We calculate the density and lattice parameter a of 8 crystals of space group P6_3/mmc that contain nitrogen with SevenNet-l3i5 in SevenNet 0.13.0 and collect the values in the table below. The mean atomic mass does not come from the calculations. It follows from the formula.

| crystal | mean atomic mass (u) | density (g/cm³) | a (Å) |
|---|---|---|---|
| ScN | 29.5 | 3.6 | 3.727 |
| AlN | 20.5 | 3.4 | 3.306 |
| Zr4AlN3 | 54.2 | 6.2 | 3.254 |
| Hf4AlN3 | 97.9 | 11.7 | 3.216 |
| Nb4AlN3 | 55.1 | 7.2 | 3.109 |
| Ti3GaN2 | 40.2 | 5.6 | 3.005 |
| Ti3AlN2 | 33.1 | 4.6 | 2.999 |
| Ti4AlN3 | 32.6 | 4.7 | 2.997 |

The lattice parameter a peaks at 3.727 Å for ScN and bottoms out at 2.997 Å for Ti4AlN3. Across these crystals, the lattice parameter a does not follow the density in any clear way. The series Ti4AlN3 2.997 Å, Zr4AlN3 3.254 Å, Hf4AlN3 3.216 Å replaces one element by the next member of its group, and the lattice parameter a changes direction along the way. Of the crystals, 3 contain titanium. Their mean lattice parameter a is 3.000 Å, compared with 3.322 Å for the rest.